The table lists layer spacing and density of states near the Fermi level for 15 sheets that contain tin, calculated at the rev-vdW-DF2 level with VASP 6.6.1.

| crystal | form | layer spacing (Å) | DOS within 0.2 eV of the Fermi level (states/eV per atom) |
|---|---|---|---|
| CdSnTeSe | 4 layers | 8.1285 | 0.14 |
| CuSnS2 | 5 layers | 3.7283 | 0.32 |
| CuSn3O4 | 2 layers | 4.8290 | 0.25 |
| SnPbTeSe2 | 2 layers | 9.9581 | 0.38 |
| TiSnSe3S | 2 layers | 6.0874 | 0.21 |
| TiTaSnS6 | 2 layers | 5.7273 | 0.21 |
| CrWSn2S8 | 2 layers | 8.0818 | 0.42 |
| Si4Ge2SnC3 | 2 layers | 16.0305 | 0.18 |
| TaSnSeS3 | 2 layers | 5.8638 | 0.39 |
| SnPbNF | 3 layers | 5.0835 | 0.28 |
| SnTeS | 3 layers | 6.1755 | 0.40 |
| MoSn2S6 | 2 layers | 5.7060 | 0.26 |
| NbSnSe4 | 2 layers | 5.9736 | 0.45 |
| GeSnSe4 | 2 layers | 6.0093 | 0.21 |
| HfSnTe2S2 | 2 layers | 6.4427 | 0.17 |

In this set, layer spacings and densities of states near the Fermi level vary without any clear connection. With layer spacings of 8.1285 Å and 8.0818 Å, CdSnTeSe and CrWSn2S8 are almost alike in layer spacing, yet their densities of states near the Fermi level differ clearly: 0.14 states/eV per atom against 0.42 states/eV per atom.